## Computed volume per atom and Young's modulus across crystals that contain germanium

We report the volume per atom and Young's modulus of 11 crystals that contain germanium, calculated at the LDA level with GPAW.

```json
[
  {"crystal": "GeTe", "structure": "R3m", "volume per atom (Å³)": 25.32, "Young's modulus (GPa)": 88.68},
  {"crystal": "Mg2SiGeO6", "structure": "R3", "volume per atom (Å³)": 9.08, "Young's modulus (GPa)": 297.91},
  {"crystal": "MgZnGe2O6", "structure": "R3", "volume per atom (Å³)": 9.56, "Young's modulus (GPa)": 231.03},
  {"crystal": "GeSe", "structure": "rock salt", "volume per atom (Å³)": 20.89, "Young's modulus (GPa)": 125.64},
  {"crystal": "HfNiGe", "structure": "half-Heusler", "volume per atom (Å³)": 15.73, "Young's modulus (GPa)": 241.40},
  {"crystal": "ZrPtGe", "structure": "half-Heusler", "volume per atom (Å³)": 18.74, "Young's modulus (GPa)": 178.43},
  {"crystal": "NaGe2", "structure": "CdI2 type", "volume per atom (Å³)": 22.30, "Young's modulus (GPa)": 46.69},
  {"crystal": "Mg2Ge", "structure": "antifluorite", "volume per atom (Å³)": 20.73, "Young's modulus (GPa)": 107.20},
  {"crystal": "GeC", "structure": "zinc blende", "volume per atom (Å³)": 11.72, "Young's modulus (GPa)": 373.91},
  {"crystal": "Cs2Ge2Br3Cl3", "structure": "Cm", "volume per atom (Å³)": 29.33, "Young's modulus (GPa)": 36.75},
  {"crystal": "TiSi3Ge4", "structure": "P-43m", "volume per atom (Å³)": 21.83, "Young's modulus (GPa)": 57.16}
]
```

Crystals with a higher Young's modulus tend to have a smaller volume per atom. This does not hold for GeTe and NaGe2: GeTe has the higher Young's modulus (88.68 GPa against 46.69 GPa), but its volume per atom is larger (25.32 Å³ against 22.30 Å³). We find the smallest volume per atom for Mg2SiGeO6, 9.08 Å³, and the largest for Cs2Ge2Br3Cl3, 29.33 Å³. On average, volume per atom is 13.12 Å³ for the 3 crystals that contain magnesium and 20.73 Å³ for the rest. In general, LDA gives volumes slightly below measured values and densities slightly above them.